For 11 crystals that contain gallium, we collect here the band gaps as obtained from PBE0 calculations carried out in VASP. The geometries were taken from an earlier relaxation with PBEsol. Note that the mean atomic mass is determined by the composition, not by the calculations.

```
crystal             mean atomic mass (u)  band gap (eV)
Al2Ga3Sb4As (Imm2)                 82.51            1.6
Ga2InAs3 (P3m1)                    79.84            1.3
Ga4SbAs3 (P3m1)                    78.18            1.0
GaInP2 (P-4m2)                     61.62            2.5
Ga6As3PN2 (P1)                     58.51            2.5
Y3GaN4 (P-43m)                     49.06            2.2
GaAlP2 (Cm)                        39.66            3.0
ScGaN2 (P-3m1)                     35.67            2.3
ScAlGa2O6 (R3)                     30.74            6.7
GaBN2 (P3m1)                       27.14            5.5
Sc2Al3GaN6 (C2/m)                  27.05            3.7
```

At one end of the range stands ScAlGa2O6, with a band gap of 6.7 eV, and at the other Ga4SbAs3, with 1.0 eV. Crystals with a larger band gap tend to have a lower mean atomic mass. Among the departures from this tendency is Al2Ga3Sb4As. Its band gap of 1.6 eV exceeds the 1.0 eV of Ga4SbAs3, whereas its mean atomic mass (82.51 u) is higher than the 78.18 u found for Ga4SbAs3. For the 4 entries that contain arsenic, the mean band gap comes to 1.6 eV. The other entries average 3.7 eV.